This table gathers 9 crystals that contain sulfur and gives the formation energy and effective hole mass of each, as r2SCAN predicts them in VASP.

| crystal | formation energy (eV/atom) | hole mass (mₑ) |
|---|---|---|
| AgSbS2 (R3m) | -0.15 | 0.3 |
| KYS2 (R-3m) | -2.20 | 0.6 |
| ZnHg3S4 (P6_3mc) | -0.38 | 0.2 |
| Mg5TeSeS3 (Cm) | -1.44 | 0.9 |
| ZnS (zinc blende) | -0.98 | 0.4 |
| Mg4ZnHgSe2S4 (Cm) | -1.24 | 0.6 |
| Li4SeS (R-3m) | -1.47 | 0.7 |
| Na6ZnSe2S2 (Cmc2_1) | -1.24 | 0.7 |
| MnGaS2I (P2/m) | -0.59 | 0.5 |

The table shows an opposing tendency: a larger effective hole mass usually goes with a lower formation energy. With an effective hole mass of 0.9 mₑ, Mg5TeSeS3 outranks KYS2 at 0.6 mₑ. Its formation energy, however, comes out higher: -1.44 eV/atom for Mg5TeSeS3 against -2.20 eV/atom for KYS2.

Such calculations cannot tell whether all of these crystals can be made. A few of them exist only on paper.